For this exercise, the change in volume per atom, distance to the site's neighbours and maximum atomic spin moment of 6 point defects in crystals that contain selenium were calculated with r2SCAN+rVV10, using VASP, and collected in the table below.

```
crystal    crystal structure                      defect  change in volume (%)  mean distance to neighbours (Å)  max. spin moment of an atom (μB)
BiSb3Se6                 R3m  Si-doped, cell of 30 atoms                -1.042                           2.7782                               0.2
HgSe                  P3_221  Mn-doped, cell of 24 atoms                -1.652                           2.5319                               4.4
ZrSe2              CdI2 type  Fe-doped, cell of 27 atoms                -1.709                           2.5108                               2.3
Mo2TeSe2S               P3m1                      25% Cl                -0.318                           2.5929                               0.9
SiSe2                   Ibam  Fe-doped, cell of 36 atoms                -0.756                           2.3382                               3.3
InSe                     R3m                      25% Au                 4.245                           2.6119                               0.0
```

The largest distance to the site's neighbours in the table belonged to Si-doped BiSb3Se6, at 2.7782 Å, while Fe-doped SiSe2 had the smallest distance to the site's neighbours, at 2.3382 Å. The table showed a tendency for the distance to the site's neighbours to be smaller in crystals whose maximum atomic spin moment was larger. One exception was Si-doped BiSb3Se6. Its maximum atomic spin moment of 0.2 μB was larger than the 0.0 μB of InSe with 25% Au, but its distance to the site's neighbours of 2.7782 Å was larger than the 2.6119 Å of InSe with 25% Au.